### Calculated ionisation energy, electron affinity and band gap of films with (001) faces

Below, 7 films with (001) faces are compared by their ionisation energy, electron affinity and band gap, each calculated with TPSS as implemented in VASP 6.6.1. All calculations start from structures that had already been relaxed with PBEsol.

\begin{tabular}{lrrrrr}
\hline
crystal & crystal structure & film & ionisation energy (eV) & electron affinity (eV) & band gap (eV) \\
\hline
LuN(001) & rock salt & 11.7 Å & 3.204 & 3.04 & 0.17 \\
PbS(001) & rock salt & 17.7 Å & 4.335 & 3.33 & 1.01 \\
PbTe(001) & rock salt & 9.7 Å & 4.458 & 3.57 & 0.89 \\
BiS2(001) & C2/m & 13.2 Å & 4.906 & 3.66 & 1.25 \\
TiO2(001) & – & 9 Å, O at the surface & 6.598 & 3.87 & 2.73 \\
HfTiO4(001) & – & 7 Å, O at the surface & 7.192 & 4.00 & 3.19 \\
HfO2(001) & P2\_1/c & 7.8 Å & 7.192 & 2.66 & 4.53 \\
\hline
\end{tabular}

There is a general trend for the band gap to be larger where the ionisation energy is higher. Still, there are departures from the trend, such as PbTe(001) and PbS(001). Here PbTe(001) has the higher ionisation energy, at 4.458 eV against 4.335 eV, while its band gap is smaller, at 0.89 eV against 1.01 eV. Taken as a group, the 3 crystals that contain oxygen show a mean ionisation energy of 6.994 eV. For the remaining crystals the mean is 4.226 eV.